Density of states near the Fermi level, surface energy and work function of films with (110) faces

Below you'll find density of states near the Fermi level, surface energy and work function for 8 films with (110) faces. These are calculated values. I used Quantum ESPRESSO with PBEsol.

| crystal | crystal structure | film | DOS within 0.2 eV of the Fermi level (states/eV per atom) | surface energy (J/m²) | work function (eV) |
|---|---|---|---|---|---|
| CoNiPt2(110) | Pmmm | 6.4 Å | 1.28 | 2.1 | 5.369 |
| ScZrCu2(110) | P4/mmm | 9.0 Å | 1.17 | 1.5 | 3.684 |
| Ti2ZnSi(110) | Pmmm | 6.7 Å | 1.17 | 1.9 | 4.349 |
| Nb2CN(110) | P4/mmm | 4.4 Å | 0.62 | 1.6 | 3.372 |
| TiH2(110) | fluorite | 9.3 Å | 0.56 | 1.9 | 3.224 |
| Nb6C5(110) | C2/m | 9.0 Å | 0.50 | 3.0 | 3.386 |
| GaIn(110) | CsCl type | 7.5 Å | 0.47 | 0.4 | 4.098 |
| Hf4NbC5(110) | I4/mmm | 6.9 Å | 0.15 | 1.9 | 3.787 |

GaIn(110) has the lowest surface energy here, 0.4 J/m². At the other end is Nb6C5(110), with 3.0 J/m². I see no clear link between density of states near the Fermi level and surface energy in this table.